Calculations with PBE in the unnamed code yield the gap between filled and empty levels, change in volume per atom and distance to the site's neighbours for 8 point defects in crystals that contain hydrogen. These values make up the table.

```
crystal        crystal structure                                          defect  gap between filled and empty levels (eV)  change in volume (%)  mean distance to neighbours (Å)
SrHBr                     P4/nmm                      Cl-doped, cell of 48 atoms                                      3.85                  -0.6                           3.2273
CsPH2O4                   P2_1/m                      Si-doped, cell of 32 atoms                                      0.00                   5.0                           1.6414
RbNaH2O2                      Pm  12.5% F, +1% biaxial strain in the (001) plane                                      0.00                   8.6                           0.9769
Al2P3H3O9                 P6_3/m                      Cl-doped, cell of 34 atoms                                      1.11                   5.8                           2.3327
AgHF2                       R-3m                       O-doped, cell of 32 atoms                                      0.00                  -2.1                           1.0122
Ba3SrH6Se12N2                P-6                       S-doped, cell of 24 atoms                                      0.19                  -0.7                           1.6642
Fe2PbAs2H2O10               C2/m                                          25% Pt                                      0.00                   1.2                           2.0363
Al5HO8                    P6_3mc                      Si-doped, cell of 28 atoms                                      0.00                   2.5                           2.0312
```

The distance to the site's neighbours broadly follows the gap between filled and empty levels. Compare S-doped Ba3SrH6Se12N2 with Fe2PbAs2H2O10 with 25% Pt. The gap between filled and empty levels is 0.19 eV for S-doped Ba3SrH6Se12N2 and 0.00 eV for Fe2PbAs2H2O10 with 25% Pt. The distance to the site's neighbours, however, is 1.6642 Å for S-doped Ba3SrH6Se12N2 and 2.0363 Å for Fe2PbAs2H2O10 with 25% Pt, so it is smaller for S-doped Ba3SrH6Se12N2. Of all crystals in the table, Cl-doped SrHBr has the largest distance to the site's neighbours, at 3.2273 Å. The smallest distance to the site's neighbours belongs to RbNaH2O2 with 12.5% F, at 0.9769 Å.